Here I report calculated maximum gap near the Fermi level and maximum atomic spin moment for 12 point defects in crystals that contain gallium. All values come from HSE06@PBE calculations carried out in GPAW. The geometries come from an earlier relaxation with PBE, not from the method used for the properties.

```
crystal	crystal structure	defect	max. gap near the Fermi level (eV)	max. spin moment of an atom (μB)
GaAlN2	P3m1	Al interstitial, cell of 37 atoms	1.610	0.15
GaSe	–	5.56% As, sheet	1.527	0.16
AlGa2N3	P3m1	Ga interstitial, cell of 37 atoms	1.139	0.17
Ga2SeS	–	Ga vacancy (next to 1 Ga, 2 S and 1 Se), sheet, cell of 35 atoms	2.304	0.17
Al5GaN6	Cm	C-doped, cell of 36 atoms	2.917	0.18
Al2GaP3	Cm	Ga vacancy (site 2 of 2), cell of 23 atoms	1.591	0.20
GaAl3N4	Pm	Ga vacancy, cell of 31 atoms	2.630	0.23
GaN	wurtzite	Ga vacancy, +4.5% biaxial strain in the (0001) plane, cell of 35 atoms	0.551	0.24
BaLiGaF6	P312	H interstitial, cell of 28 atoms	5.026	0.26
AlGaIn2O6	P-6m2	N-doped, cell of 30 atoms	2.676	0.29
Al2Ga2SnO8	C2/m	6.25% P	1.923	0.30
GaInO3	R32	In vacancy, cell of 39 atoms	1.151	0.31
```

In these data, knowing the maximum atomic spin moment of a crystal says little about its maximum gap near the Fermi level. In terms of maximum gap near the Fermi level, the H interstitial in BaLiGaF6 (5.026 eV) and the Ga vacancy in GaN (0.551 eV) mark the two ends of the set.